Calculations with PBEsol in Quantum ESPRESSO gave band gap and formation energy for 11 crystals that contain sulfur. The results are listed below. The mean atomic mass comes from the formula, not from the calculations.

```
crystal	band gap (eV)	mean atomic mass (u)	formation energy (eV/atom)
Zr2SiGeS2 (P-4m2)	0.0	57.88	-1.314
YTlTeS (C2/m)	1.3	113.24	-1.272
Ta5NbCo2S12 (P321)	0.0	75.01	-1.117
Cs2SI3Br3 (R3m)	0.8	102.03	-0.952
MgBeHgS3 (P3m1)	1.0	55.01	-0.786
Zn6BeHgS8 (P3m1)	1.2	53.65	-0.740
Zn5TeSeS3 (C222_1)	1.3	62.97	-0.673
VTl3S4 (I-43m)	1.9	99.04	-0.592
Sn4PbS5 (I4/mmm)	0.0	84.23	-0.485
GeSeS (Pc)	1.8	61.22	-0.278
Cd2Hg6Te6SeS (R3m)	0.0	144.06	-0.186
```

Here the formation energy says little about the band gap. No clear trend is seen. Cd2Hg6Te6SeS has the highest formation energy in the table, -0.186 eV/atom. The lowest formation energy belongs to Zr2SiGeS2, with -1.314 eV/atom.